# Point defects in crystals that contain nitrogen compared by maximum shift of a host atom and defect formation energy

Below are the maximum shift of a host atom and defect formation energy of 18 point defects in crystals that contain nitrogen. They come from PET-OMat-S+D3(BJ) calculations in UPET 0.3.1.

```
crystal    crystal structure                                               defect  max. shift of a host atom (Å)  defect formation energy (eV)
Ga2AsN                 P-4m2                     N interstitial, cell of 33 atoms                           0.63                          0.72
SiGeSnN4              P2_1/m                  Si-on-Ge antisite, cell of 28 atoms                           0.10                         −2.34
Si2GeN4                 Imma                     H interstitial, cell of 29 atoms                           0.27                          1.38
ZnGeN2                  P3m1                     N interstitial, cell of 37 atoms                           0.77                          3.17
ScAlN2                  P3m1           Sc vacancy (site 4 of 4), cell of 47 atoms                           0.19                         10.01
YSc2InN4               I-4m2                          Y vacancy, cell of 31 atoms                           0.12                          9.14
Sc4AlN5                 C2/m    Al-on-Sc antisite (site 1 of 2), cell of 30 atoms                           0.10                          1.97
Mg2SiSnN4                I-4                         Sn vacancy, cell of 31 atoms                           0.21                          7.82
Si9Ge3N16                 P1    Ge-on-Si antisite (site 9 of 9), cell of 28 atoms                           0.09                          2.59
MgSiN2                Pna2_1                    Mg interstitial, cell of 33 atoms                           1.55                          7.21
Al2GaInN4              P-42m                     N interstitial, cell of 65 atoms                           0.72                          3.58
Sc3InN4                 Cmmm  N vacancy (next to 1 In and 5 Sc), cell of 31 atoms                           0.34                          3.38
Al2InN3               Cmc2_1  N vacancy (next to 3 Al and 1 In), cell of 23 atoms                           0.20                          3.87
Ba2ZnAsN              P2_1/m                    As interstitial, cell of 31 atoms                           1.58                          1.36
GaIn3N4                 P3m1                  In-on-Ga antisite, cell of 32 atoms                           0.15                          0.67
Si5GeN8                  I-4  N vacancy (next to 1 Ge and 2 Si), cell of 27 atoms                           0.22                          3.86
Al3InN4                   Cm                     H interstitial, cell of 33 atoms                           0.85                          1.15
AlGaIn2N4               P3m1                  Al-on-Ga antisite, cell of 32 atoms                           0.06                         −1.70
```

For maximum shift of a host atom, the As interstitial in Ba2ZnAsN stands at the top with 1.58 Å. The Al-on-Ga antisite in AlGaIn2N4 stands at the bottom with 0.06 Å. We find no clear link between defect formation energy and maximum shift of a host atom in these crystals.

Neutral defects are assumed throughout. Energies refer to the pure elements as the source and sink of atoms.